We calculate density and volume per atom for 10 crystals of space group P-31m with PET-OMat-S, using UPET, and list them below. The mean atomic mass is not a calculated result. It follows from the formula.

| crystal | density (g/cm³) | volume per atom (Å³) | mean atomic mass (u) |
|---|---|---|---|
| CaZnTe2 | 5.1 | 29.115 | 90 |
| Zr10Sn7 | 7.5 | 22.846 | 103 |
| W2Si | 12.1 | 18.039 | 132 |
| Ta2C | 14.8 | 13.975 | 125 |
| W2C | 16.6 | 12.673 | 127 |
| Mo2C | 9.0 | 12.507 | 68 |
| Mo2N | 9.3 | 12.314 | 69 |
| V2N | 6.1 | 10.552 | 39 |
| CoAs2O6 | 5.4 | 10.401 | 34 |
| CrP2O6 | 4.1 | 9.399 | 23 |

The largest volume per atom belongs to CaZnTe2 (29.115 Å³), the smallest to CrP2O6 (9.399 Å³). Crystals with a larger volume per atom tend to have a higher mean atomic mass as well. Not every pair follows the rule. The volume per atom of CaZnTe2 is larger than that of W2C, 29.115 Å³ against 12.673 Å³, yet its mean atomic mass, 90 u, is lower than that of W2C, 127 u.